**Calculated formation energy and volume per atom for crystals of space group Pm-3n**

For 8 crystals of space group Pm-3n I give here the formation energy and volume per atom. The values come from my own calculations with r2SCAN+SOC, run in the unnamed plane-wave code. Of the quantities listed, only the mean atomic mass is not a calculated value, because it is given by the formula.

| crystal | mean atomic mass (u) | formation energy (eV/atom) | volume per atom (Å³) |
|---|---|---|---|
| GaRe3 | 157 | 0.266 | 14.6 |
| RhMo3 | 98 | 0.013 | 15.2 |
| Ti3Cu | 52 | -0.060 | 15.4 |
| IrMo3 | 120 | -0.103 | 15.3 |
| GaMo3 | 89 | -0.188 | 15.1 |
| Nb3Ga | 87 | -0.242 | 17.2 |
| Ti3Pd | 63 | -0.350 | 16.0 |
| Ti3Ir | 84 | -0.627 | 15.6 |

No crystal here exceeds the volume per atom of Nb3Ga, which is 17.2 Å³, and none falls below that of GaRe3, which is 14.6 Å³. A higher formation energy mostly goes with a smaller volume per atom in this table. The volume per atom of Ti3Cu is larger than that of GaMo3 (15.4 Å³ against 15.1 Å³), even though Ti3Cu has the higher formation energy (-0.060 eV/atom against -0.188 eV/atom). Likewise, Nb3Ga runs against the tendency when set beside Ti3Ir: its formation energy is higher (-0.242 eV/atom against -0.627 eV/atom), while its volume per atom is larger (17.2 Å³ against 15.6 Å³).